# Calculated ionisation energy, mean nearest-neighbour distance and surface energy for films that contain nickel

For each of 7 films that contain nickel, the table gives the ionisation energy, mean nearest-neighbour distance and surface energy as calculated with HSE06 in the unnamed code.

| crystal | crystal structure | film | ionisation energy (eV) | mean nearest-neighbour distance (Å) | surface energy (J/m²) |
|---|---|---|---|---|---|
| BaY2NiO5(100) | Immm | 5.6 Å | 4.75 | 2.16 | 1.37 |
| SrNiO3(10-10) | P6_3mc | 13.9 Å | 5.45 | 1.99 | 0.63 |
| Y2ZnNiO6(11-20) | R-3 | 8.1 Å | 7.33 | 1.93 | 1.18 |
| MgNiO3(0001) | R-3 | 13.5 Å | 8.11 | 1.86 | 0.89 |
| NiMoO4(110) | Cmcm | 4.7 Å | 8.48 | 1.81 | 0.61 |
| NiWO4(010) | P2/c | 16.9 Å | 9.11 | 1.84 | 0.92 |
| BaNiF6(11-20) | R-3m | 3.7 Å | 10.22 | 1.89 | 0.25 |

At the top of the ionisation energy range is BaNiF6(11-20) with 10.22 eV, and at the bottom is BaY2NiO5(100) with 4.75 eV. Where the mean nearest-neighbour distance is larger, the ionisation energy is mostly lower. BaNiF6(11-20) does not follow this: its mean nearest-neighbour distance is larger than that of NiMoO4(110) (1.89 Å against 1.81 Å), yet its ionisation energy is higher (10.22 eV against 8.48 eV).